Each row gives one of 14 crystals of space group I4/mmm. The columns hold the volume per atom, minimum optical phonon frequency and bulk modulus, as calculated with PBEsol in VASP.

| crystal | volume per atom (Å³) | min. optical phonon at Γ (cm⁻¹) | bulk modulus (GPa) |
|---|---|---|---|
| LaYSi | 26.8 | 56 | 59 |
| BaZn2Si2 | 19.7 | 75 | 71 |
| NbGa3 | 15.4 | 90 | 138 |
| Sc3GaN4 | 10.8 | 93 | 211 |
| LuGa2Ni2 | 15.3 | 93 | 119 |
| BaFe2P2 | 17.3 | 105 | 100 |
| Mg6ZnO7 | 9.4 | 110 | 165 |
| TiGa3 | 15.2 | 113 | 114 |
| Pd8Mo | 14.5 | 119 | 218 |
| Hf2Cu | 18.0 | 126 | 131 |
| Ta2VC3 | 10.4 | 133 | 327 |
| TaNi2Si2 | 12.6 | 136 | 218 |
| LaNi2B2C | 11.4 | 142 | 181 |
| Al2Ru | 13.7 | 253 | 179 |

Sorting by minimum optical phonon frequency roughly sorts by bulk modulus in the same direction. The match is not exact. Compare Hf2Cu with Sc3GaN4. The minimum optical phonon frequency of Hf2Cu is higher, at 126 cm⁻¹ versus 93 cm⁻¹. Its bulk modulus, at 131 GPa versus 211 GPa, is lower all the same. Al2Ru and Pd8Mo form a further exception. Al2Ru has the higher minimum optical phonon frequency, 253 cm⁻¹ against 119 cm⁻¹, yet its bulk modulus is lower, 179 GPa against 218 GPa.